## Computed density of states near the Fermi level and net spin moment per atom for films with (001) faces

Listed below are the density of states near the Fermi level and net spin moment per atom of 15 films with (001) faces. All values are calculated, with WC as the method and FLEUR as the program. Before the present calculations, PBEsol had been used to relax the crystal structures.

| crystal | crystal structure | film | DOS within 0.2 eV of the Fermi level (states/eV per atom) | net moment per atom (μB) |
|---|---|---|---|---|
| HoBi(001) | rock salt | 6.3 Å | 8.98 | 1.88 |
| Ni(001) | fcc | 6.9 Å | 1.77 | 0.67 |
| CoAg(001) | – | 8 Å, Co at the surface | 1.68 | 0.95 |
| MnFe2(001) | Fmmm | 6.0 Å | 1.37 | 1.68 |
| Co(001) | fcc | 6.9 Å | 1.21 | 1.70 |
| FeCo4Ru(001) | – | 8 Å, Ru at the surface | 1.16 | 1.45 |
| Ni2Au5Pd3(001) | – | 12 Å, Ni at the surface | 1.12 | 0.15 |
| Fe4Co(001) | I4/mmm | 14.1 Å | 1.08 | 2.37 |
| TiAu2(001) | I4/mmm | 16.9 Å | 0.92 | 0.15 |
| Al3Fe2(001) | I4/mmm | 21.4 Å | 0.86 | 0.00 |
| Fe(001) | fcc | 5.5 Å | 0.80 | 2.51 |
| AlGa2Fe4(001) | – | 10 Å, Ga at the surface | 0.69 | 1.15 |
| MgFeNiO3(001) | – | 13 Å, Ni at the surface | 0.52 | 0.95 |
| GdP(001) | rock salt | 11.3 Å | 0.09 | 3.50 |
| GdY2P3(001) | – | 8 Å, Y at the surface | 0.09 | 1.17 |

At the upper end of the range, GdP(001) reaches a net spin moment per atom of 3.50 μB. At the lower end stands Al3Fe2(001), with 0.00 μB. No clear relation between net spin moment per atom and density of states near the Fermi level is apparent in this table. The 3 crystals that contain nickel have a mean net spin moment per atom of 0.59 μB, compared with 1.54 μB for the others.